Here we look at 7 crystals with the cubic perovskite structure. Their longitudinal speed of sound, elastic constant C44, transverse speed of sound and volume per atom were calculated with LDA in CP2K 2026.2 and are given in the table.

| crystal | longitudinal speed of sound (km/s) | C44 (GPa) | transverse speed of sound (km/s) | volume per atom (Å³) |
|---|---|---|---|---|
| RbAsO3 | 6.97 | 136 | 4.488 | 11.5 |
| AlInO3 | 7.15 | 110 | 3.872 | 9.6 |
| AlGaO3 | 7.50 | 72 | 3.836 | 9.3 |
| KBiO3 | 5.36 | 51 | 3.307 | 14.8 |
| RbBiO3 | 5.09 | 57 | 3.160 | 15.3 |
| CsBiO3 | 4.78 | 59 | 2.887 | 16.3 |
| TlBiO3 | 4.37 | 49 | 2.443 | 15.2 |

CsBiO3 has the largest volume per atom here, 16.3 Å³, while AlGaO3 has the smallest volume per atom, 9.3 Å³. As a rule of thumb for this table, the longitudinal speed of sound is lower in crystals whose volume per atom is larger. Not every pair fits. RbBiO3 has a volume per atom of 15.3 Å³ and TlBiO3 one of 15.2 Å³, so the volume per atom of RbBiO3 is larger, but the longitudinal speed of sound of RbBiO3 is higher: 5.09 km/s, compared with 4.37 km/s for TlBiO3. Averaged over the 4 crystals that contain bismuth, the volume per atom is 15.4 Å³. For the rest it is 10.1 Å³. Replacing one element by heavier members of its group, KBiO3 14.8 Å³, RbBiO3 15.3 Å³, CsBiO3 16.3 Å³, raises the volume per atom each time.